The table lists the band gap and mean nearest-neighbour distance of 10 films with (101) faces, calculated with r2SCAN+D3(BJ)-ATM in the unnamed plane-wave code.

| crystal | crystal structure | film | band gap (eV) | mean nearest-neighbour distance (Å) |
|---|---|---|---|---|
| ZrSO(101) | P4/nmm | 9.3 Å | 1.63 | 2.270 |
| TiO2(101) | I4_1/amd | 7.0 Å | 3.25 | 1.849 |
| Cu2Ag3(101) | P4/nmm | 11.2 Å | 0.00 | 2.632 |
| SrCu2S2(101) | I4/mmm | 10.7 Å | 1.03 | 2.440 |
| GeO2(101) | rutile | 12.1 Å | 2.46 | 1.820 |
| HfO2(101) | P4_2/nmc | 8.8 Å | 4.82 | 2.062 |
| V5S4(101) | I4/m | 5.9 Å | 0.00 | 2.289 |
| PdPt(101) | P4/mmm | 13.5 Å | 0.00 | 2.742 |
| BiVO4(101) | I4_1/a | 4.7 Å | 3.49 | 1.772 |
| V8Au(101) | I4/mmm | 11.6 Å | 0.00 | 2.456 |

PdPt(101) has the largest mean nearest-neighbour distance in the table, 2.742 Å, and BiVO4(101) the smallest, 1.772 Å. Broadly, band gap and mean nearest-neighbour distance run opposite, so a larger band gap usually means a smaller mean nearest-neighbour distance. HfO2(101) goes against this: its band gap is larger than that of GeO2(101) (4.82 eV against 2.46 eV), yet its mean nearest-neighbour distance is larger (2.062 Å against 1.820 Å).